Computed transverse speed of sound, maximum zone-centre phonon frequency without LO shift and lattice parameter a in crystals with the cubic Laves structure

The table lists 11 crystals with the cubic Laves structure with their transverse speed of sound, maximum zone-centre phonon frequency without LO shift and lattice parameter a, all calculated with SevenNet-0 in SevenNet.

\begin{tabular}{lrrr}
\hline
crystal & transverse speed of sound (km/s) & max. phonon at Γ, no LO shift (cm⁻¹) & a (Å) \\
\hline
ZrV2 & 0.599 & 149 & 7.3599 \\
ThNi2 & 0.941 & 203 & 7.3127 \\
KPb2 & 1.130 & 78 & 9.6130 \\
GdCd2 & 1.284 & 152 & 8.4122 \\
MgZn2 & 1.442 & 258 & 7.3968 \\
ZrMn2 & 1.477 & 252 & 7.0348 \\
KSn2 & 1.526 & 94 & 9.2202 \\
TaFe2 & 1.965 & 269 & 6.7864 \\
ZrCo2 & 2.320 & 236 & 6.9264 \\
ZrFe2 & 2.645 & 295 & 7.0495 \\
KP2 & 3.021 & 208 & 7.7157 \\
\hline
\end{tabular}

As a tendency, the crystals with the larger lattice parameters a are those with the lower maximum zone-centre phonon frequencies without LO shift, with some exceptions. Compare MgZn2 and ThNi2: the lattice parameter a is 7.3968 Å for MgZn2 and 7.3127 Å for ThNi2, while the maximum zone-centre phonon frequency without LO shift is 258 cm⁻¹ and 203 cm⁻¹. So here the larger lattice parameter a goes with the higher maximum zone-centre phonon frequency without LO shift. Of the crystals in the table, ZrFe2 has the highest maximum zone-centre phonon frequency without LO shift, 295 cm⁻¹, and KPb2 the lowest, 78 cm⁻¹. Compare ZrV2 and MgZn2. Their lattice parameters a nearly match (7.3599 Å against 7.3968 Å), while their maximum zone-centre phonon frequencies without LO shift are clearly apart (149 cm⁻¹ against 258 cm⁻¹). The 3 crystals that contain potassium have a mean maximum zone-centre phonon frequency without LO shift of 127 cm⁻¹, the others one of 227 cm⁻¹.